# Computed mean nearest-neighbour distance and work function of selected films with (100) faces

The table below lists the mean nearest-neighbour distance and work function of 11 films with (100) faces. All values were calculated with r2SCAN in the unnamed plane-wave code.

```
crystal,crystal structure,film,mean nearest-neighbour distance (Å),work function (eV)
TiWO4(100),I-4m2,5.8 Å,1.85,4.5
Nb3Si3As2N(100),–,"10 Å, N at the surface",2.40,4.5
Ta8Pd(100),–,"10 Å, Ta at the surface",2.76,3.9
NiSi(100),Pmmn,13.3 Å,2.30,4.8
TaGe4Sn3(100),–,"11 Å, Ta at the surface",2.60,4.2
Ir3Si2C(100),–,"8 Å, C at the surface",2.19,5.3
AlCuAg(100),–,"8 Å, Ag at the surface",2.54,4.1
La2GaCo2Si(100),–,"8 Å, Ga at the surface",2.46,3.1
NiPdSiGe(100),–,"8 Å, Ge at the surface",2.33,4.7
InSb(100),I-4m2,17.9 Å,3.00,4.3
In3Ru(100),–,"10 Å, In at the surface",2.67,4.1
```

In most cases, a larger mean nearest-neighbour distance goes together with a smaller work function. A comparison of InSb(100) with La2GaCo2Si(100) runs against this tendency: InSb(100) has a larger mean nearest-neighbour distance (3.00 Å against 2.46 Å), and yet its work function, 4.3 eV, is larger than the 3.1 eV of La2GaCo2Si(100). The largest work function in the table belongs to Ir3Si2C(100), with 5.3 eV, and the smallest work function to La2GaCo2Si(100), with 3.1 eV.